**A table of maximum zone-centre phonon frequency without LO shift, volume per atom and minimum optical phonon frequency for crystals of space group P-6m2 that contain sulfur**

We calculated the maximum zone-centre phonon frequency without LO shift, volume per atom and minimum optical phonon frequency of 8 crystals of space group P-6m2 that contain sulfur with PBE+D3(BJ), using VASP. The results are shown in the table below.

```
crystal	max. phonon at Γ, no LO shift (cm⁻¹)	volume per atom (Å³)	min. optical phonon at Γ (cm⁻¹)
MoSnS4	425.98	19.433	36.9
WSnS4	402.02	19.513	32.0
NbReS4	417.03	17.775	30.5
ReTeS	367.46	20.189	29.5
NbWS4	420.07	17.984	28.1
TaMoS4	447.70	18.034	27.2
ZrSeS	354.69	22.903	24.3
ZrWS4	406.63	19.337	24.0
```

The volume per atom spans a range from 17.775 Å³ for NbReS4 up to 22.903 Å³ for ZrSeS. These are the smallest and largest values in the table. As a rule, crystals with a higher maximum zone-centre phonon frequency without LO shift have a smaller volume per atom, though the rule does not hold in every case. One exception is given by MoSnS4 and NbReS4, with values of maximum zone-centre phonon frequency without LO shift of 425.98 cm⁻¹ and 417.03 cm⁻¹ and values of volume per atom of 19.433 Å³ and 17.775 Å³. Here the crystal with the higher maximum zone-centre phonon frequency without LO shift, MoSnS4, has the larger volume per atom.